## Calculated electron affinity and minimum direct gap for films that contain indium

I ran LDA calculations in CP2K 2026.2 for 14 films that contain indium and collected their electron affinity and minimum direct gap in the table below.

```
crystal           crystal structure    film  electron affinity (eV)  minimum direct gap (eV)
Sc2InN3(010)                   Immm   9.1 Å                     3.3                      1.3
AlInAs2(11-20)                 P3m1   4.1 Å                     3.8                      1.9
GaInSb2(11-20)                 P3m1   8.9 Å                     4.0                      1.1
Ga2In3As2P3(010)               Imm2   4.0 Å                     4.0                      1.3
AlIn2P3(010)                     Cc   7.0 Å                     4.0                      1.5
InBi(110)               zinc blende   9.5 Å                     4.1                      0.3
AlGa2In2As5(010)                 Cm   8.2 Å                     4.1                      1.2
InAs(110)               zinc blende   8.6 Å                     4.1                      0.8
AlIn2SbP2(010)                 Imm2   8.6 Å                     4.2                      0.7
Al3InBAs5(11-20)                R3m   7.9 Å                     4.2                      1.1
Al2In2BAs5(010)                  Cm   7.9 Å                     4.4                      0.9
Al2InSbAs2(100)                Imm2  10.5 Å                     4.5                      0.9
GaIn2P3(010)                   Imm2   6.1 Å                     4.7                      0.9
GaIn2N3(100)                 Cmc2_1  10.4 Å                     4.9                      0.6
```

I find the largest electron affinity for GaIn2N3(100), 4.9 eV, and the smallest electron affinity for Sc2InN3(010), 3.3 eV. The data show an inverse link between minimum direct gap and electron affinity, although some crystals may not follow it. I find that Al2InSbAs2(100) and InBi(110) break the tendency. Al2InSbAs2(100) has the larger minimum direct gap (0.9 eV to 0.3 eV), while its electron affinity, 4.5 eV, is larger than that of InBi(110), 4.1 eV.